Results for films that contain selenium: electron affinity, band gap and ionisation energy

The table below lists electron affinity, band gap and ionisation energy for 10 films that contain selenium, all calculated with LDA in GPAW. We did not relax the structures in this step. That had already been done with r2SCAN.

```
crystal            crystal structure    film  electron affinity (eV)  band gap (eV)  ionisation energy (eV)
InCuSe2(110)                   I-42d   6.1 Å                   4.696            0.7                     5.4
Cd2HgTe2Se(11-20)               P3m1   6.8 Å                   4.428            1.0                     5.5
KHgSe(001)                      C2/m  21.7 Å                   2.832            0.7                     3.6
GaTlSe2(100)                  I4/mcm  15.9 Å                   5.389            0.6                     6.0
HgSe(110)                zinc blende   4.3 Å                   4.516            1.1                     5.6
Pb3TeSe2(001)                   Immm  13.2 Å                   4.084            0.8                     4.9
AgSbSe(010)                     Pnma   4.3 Å                   4.698            0.4                     5.1
MgPbTeSe(11-20)                  R3m   8.5 Å                   3.803            1.5                     5.3
Ca3SeS2(11-20)                 P-6m2   4.0 Å                   2.818            2.7                     5.5
BiSeI(010)                      Pnma   8.5 Å                   4.260            1.8                     6.1
```

Sorting by band gap mostly sorts by electron affinity in reverse: crystals with a larger band gap generally show a smaller electron affinity. HgSe(110) and KHgSe(001) are a case where it does not hold. HgSe(110) has 1.1 eV for band gap and KHgSe(001) has 0.7 eV, yet the electron affinity of HgSe(110) is larger, at 4.516 eV against 2.832 eV. The largest band gap in the table belongs to Ca3SeS2(11-20), at 2.7 eV, and the smallest to AgSbSe(010), at 0.4 eV.